### Calculated electronic permittivity and band gap for crystals of three elements

We look at 8 crystals of three elements. Their electronic permittivity and band gap were calculated with r2SCAN+D4. The code was the unnamed code. Note on the mass column: it is taken from the formula, not from the calculations.

```
crystal          mean atomic mass (u)  electronic relative permittivity  band gap (eV)
Na3LiH4 (Pm-3m)                  9.99                             3.018          4.127
BaSrO4 (Cmmm)                   48.16                             3.245          3.071
SrCaO2 (P4/mmm)                 39.92                             3.533          3.854
CdZnS2 (P-4m2)                  60.48                             5.497          1.962
ZnCd2S3 (Imm2)                  64.40                             5.501          1.800
InAlN2 (P-4m2)                  42.45                             5.628          1.573
BiSI (Pnma)                    122.65                             8.366          2.162
Ga2BP3 (Imm2)                   40.53                             9.666          1.028
```

Ga2BP3 has the highest electronic permittivity, at 9.666. Na3LiH4 has the lowest, at 3.018. Crystals with a larger band gap mostly have a lower electronic permittivity. BiSI and ZnCd2S3 are one exception. The band gap of BiSI is larger (2.162 eV against 1.800 eV). But its electronic permittivity is higher (8.366 against 5.501).